# Results for crystals of space group P-6m2: volume per atom and density of states near the Fermi level

The table below lists the volume per atom and density of states near the Fermi level of 10 crystals of space group P-6m2, calculated with r2SCAN in VASP 6.6.1. Unlike the other columns, the mean atomic mass followed directly from the formula.

```
crystal	volume per atom (Å³)	DOS within 0.2 eV of the Fermi level (states/eV per atom)	mean atomic mass (u)
Fe7Ru	10.4	1.101	61.50
WMo2N3	10.0	0.547	69.63
TaInSe2	23.9	0.406	113.43
TaCrMo2N4	9.8	0.482	60.11
Ir3Ru7	13.8	0.840	128.42
MgZrInC	18.4	0.295	60.59
Ru3Mo	14.0	0.919	99.79
Li6CO	9.5	0.080	8.71
TaVCO	11.7	0.642	64.98
CrMoCN	9.2	0.375	43.49
```

There was a general trend in the table for the mean atomic mass to be higher when the volume per atom was larger. MgZrInC and WMo2N3 went against the tendency. The volume per atom was larger for MgZrInC (18.4 Å³) than for WMo2N3 (10.0 Å³), while the mean atomic mass of MgZrInC (60.59 u) was lower than that of WMo2N3 (69.63 u). Taking only the 3 crystals that contain nitrogen gave a mean volume per atom of 9.7 Å³. The other crystals averaged 14.5 Å³. At the top of the range for volume per atom was TaInSe2 with 23.9 Å³. At the bottom was CrMoCN with 9.2 Å³.

The calculations did not establish that every crystal here can be made. Several are so far only on paper.